We calculated the band gap on the k-point mesh and net spin moment per atom of 8 crystals of space group P-3m1 with PBE+U, running the calculations in VASP 6.6.1. The table gathers the results. A gap below 0.1 eV counts as zero. Note the difference in origin: the mean atomic mass follows from the formula, not from the calculations.

```
crystal      gap on the k-point mesh (eV)  net moment per atom (μB)  mean atomic mass (u)
K3NaMn2F8                            3.40                      0.71                    29
Ba5V3Mn2O15                          0.00                      0.36                    48
Sr3V2NiO9                            1.47                      0.13                    38
Sr3Nb2NiO9                           2.75                      0.13                    43
Sr3Ta2NiO9                           3.45                      0.13                    55
Nb6MnTl2O18                          2.22                      0.11                    48
Ba5Nb2V2O15                          2.56                      0.00                    51
V2Tl3BiO8                            2.41                      0.00                    75
```

If we take only the crystals that contain manganese, there are 3 of them, and their mean net spin moment per atom is 0.39 μB. The remaining ones come to 0.08 μB. A crystal with a higher mean atomic mass will, more often than not, have a smaller net spin moment per atom.

Ba5V3Mn2O15 and Sr3V2NiO9 run against this tendency. Ba5V3Mn2O15 has the higher mean atomic mass of the two (48 u and 38 u), while its net spin moment per atom is larger (0.36 μB and 0.13 μB). Judging by mean atomic mass alone, you might expect the trend to hold for Sr3Ta2NiO9 and Nb6MnTl2O18, since Sr3Ta2NiO9 has the higher mean atomic mass (55 u against 48 u). It does not hold here either: the net spin moment per atom of Sr3Ta2NiO9, 0.13 μB, is larger than the 0.11 μB found for Nb6MnTl2O18.